# Surface energy and band gap in a set of films with (11-20) faces that contain boron

The table below lists the surface energy and band gap of 11 films with (11-20) faces that contain boron, all calculated with PBEsol in VASP 6.6.1.

```
crystal,crystal structure,film,surface energy (J/m²),band gap (eV)
TiB2(11-20),P6/mmm,7.5 Å,4.392,0.00
WMoB4(11-20),R3m,6.0 Å,3.282,0.00
NbB2(11-20),P6/mmm,7.7 Å,2.939,0.00
Ta2BP(11-20),R-3m,10.0 Å,2.706,0.00
NbSi2B(11-20),R3m,7.8 Å,1.780,0.00
B5SbAs4(11-20),R3m,3.4 Å,1.128,1.04
B2SbAs(11-20),R3m,3.5 Å,1.045,0.98
AlBN2(11-20),P3m1,12.8 Å,0.800,1.92
AlBAs2(11-20),R3m,7.4 Å,0.654,0.64
AlBSb2(11-20),R3m,4.0 Å,0.498,1.05
B2PN(11-20),P3m1,7.2 Å,0.173,0.93
```

Crystals with a higher surface energy mostly have a smaller band gap. One case that goes against this is B5SbAs4(11-20) compared with AlBAs2(11-20). With a surface energy of 1.128 J/m² against 0.654 J/m², B5SbAs4(11-20) has the higher surface energy, but its band gap of 1.04 eV is larger than the 0.64 eV of AlBAs2(11-20).

Likewise, for AlBN2(11-20) and B2PN(11-20) the surface energy is higher for AlBN2(11-20) (0.800 J/m² against 0.173 J/m²), but the band gap does not go along with it: 1.92 eV for AlBN2(11-20) is larger than 0.93 eV for B2PN(11-20). Looking at the surface energy, the two ends are TiB2(11-20) (4.392 J/m²) and B2PN(11-20) (0.173 J/m²).